### Values of lattice parameter c, maximum zone-centre phonon frequency without LO shift and band gap in a set of crystals of space group P-4m2

We calculated the lattice parameter c, maximum zone-centre phonon frequency without LO shift and band gap of 8 crystals of space group P-4m2 with SCAN, using VASP 6.6.1, and list them in the following table.

| crystal | c (Å) | max. phonon at Γ, no LO shift (cm⁻¹) | band gap (eV) |
|---|---|---|---|
| AlInBi2 | 6.5251 | 284 | 0.0 |
| In2SbP | 6.2389 | 279 | 0.0 |
| Ga2SbP | 5.8053 | 337 | 0.3 |
| InAlSb2 | 6.3464 | 310 | 0.7 |
| Al2SbAs | 5.9270 | 369 | 1.0 |
| InBN2 | 4.6556 | 893 | 1.1 |
| AlInAs2 | 5.8575 | 349 | 1.1 |
| ScInN2 | 4.8840 | 595 | 1.6 |

Crystals with a higher maximum zone-centre phonon frequency without LO shift tend to have a larger band gap as well. The trend does not hold for Ga2SbP and InAlSb2, among others: Ga2SbP has the higher maximum zone-centre phonon frequency without LO shift of the two (337 cm⁻¹ against 310 cm⁻¹) but a smaller band gap (0.3 eV against 0.7 eV). Of all entries, InBN2 has the highest maximum zone-centre phonon frequency without LO shift, at 893 cm⁻¹, and In2SbP the lowest maximum zone-centre phonon frequency without LO shift, at 279 cm⁻¹. Grouping the crystals by whether they contain antimony gives a mean maximum zone-centre phonon frequency without LO shift of 324 cm⁻¹ for the 4 that do and 530 cm⁻¹ for the others.